Minimum direct gap, formation energy, minimum optical phonon frequency and volume per atom of crystals that contain indium

Calculations with rVV10 in the unnamed code provide the minimum direct gap, formation energy, minimum optical phonon frequency and volume per atom of the 11 crystals that contain indium compiled below.

| crystal | structure | minimum direct gap (eV) | formation energy (eV/atom) | min. optical phonon at Γ (cm⁻¹) | volume per atom (Å³) |
|---|---|---|---|---|---|
| In2SiS3 | P-1 | 1.7 | -0.6199 | 33.55 | 26.18 |
| GaInO3 | Cmc2_1 | 1.2 | -1.7750 | 69.30 | 12.95 |
| GaInSeS2 | Cmc2_1 | 1.1 | -0.6647 | 36.40 | 24.27 |
| InBiS3 | R3m | 1.0 | -0.5675 | 42.53 | 24.94 |
| InSbS | C2/m | 0.8 | -0.3712 | 45.47 | 30.24 |
| InGeSb3S7 | P3m1 | 0.6 | -0.4297 | -29.93 | 24.04 |
| ScInTe3 | Cmc2_1 | 0.4 | -0.7115 | 30.97 | 33.87 |
| In2Ge2O5 | P-3m1 | 0.4 | -1.2186 | -183.56 | 13.96 |
| InS | P-6m2 | 0.4 | -0.6175 | 22.44 | 27.24 |
| In2SeS | P6_3mc | 0.2 | -0.5413 | 17.88 | 29.13 |
| InBN2 | Pmma | 0.2 | 0.0354 | -162.86 | 13.17 |

A higher minimum optical phonon frequency generally goes with a larger minimum direct gap in this set. The tendency does not hold for InSbS relative to In2SiS3: with 45.47 cm⁻¹ against 33.55 cm⁻¹, InSbS has the higher minimum optical phonon frequency, but its minimum direct gap of 0.8 eV is smaller than that of In2SiS3, 1.7 eV. A similar departure occurs for In2SeS and In2Ge2O5. Although In2SeS has the higher minimum optical phonon frequency (17.88 cm⁻¹, compared with -183.56 cm⁻¹ for In2Ge2O5), the minimum direct gap of In2SeS is smaller, at 0.2 eV against 0.4 eV. Negative entries among the tabulated phonon frequencies correspond to imaginary frequencies. They mark structures that are not stable in the form considered.